**Calculated band gaps for crystals of space group Fm-3m**

What follows is a table of band gaps for 10 crystals of space group Fm-3m, computed with HSEsol in VASP. Before these calculations, the structures were relaxed with PBEsol, which is a different method from the one used for the values here. The mean atomic mass is not a result of the calculations. It follows directly from the formula.

```
crystal     band gap (eV)  mean atomic mass (u)
Cs2SnI6               0.7                127.33
Cs2PdI6               0.5                125.96
Cs2AgAuCl6            0.0                 78.34
K3Sb                  1.5                 59.76
Sr2HfSnO6             5.7                 56.84
Sr2ZrSnO6             5.8                 48.12
Na3Sb                 1.1                 47.68
Na2ScInF6             3.3                 31.97
K2NiF6                4.3                 27.88
K2SiF6                9.7                 24.47
```

On the whole, the band gap goes down as the mean atomic mass goes up: where the mean atomic mass is higher, the band gap is mostly smaller. The tendency does not hold for Cs2SnI6 and Cs2AgAuCl6. Although Cs2SnI6 has a higher mean atomic mass (127.33 u against 78.34 u), its band gap (0.7 eV) is larger than that of Cs2AgAuCl6 (0.0 eV).

A further case is Sr2HfSnO6 compared with Na3Sb. Its mean atomic mass is higher, 56.84 u rather than 47.68 u, while its band gap is larger, 5.7 eV rather than 1.1 eV. Sr2ZrSnO6 and Na3Sb have nearly the same mean atomic mass (48.12 u and 47.68 u), but their band gap differs clearly: 5.8 eV against 1.1 eV.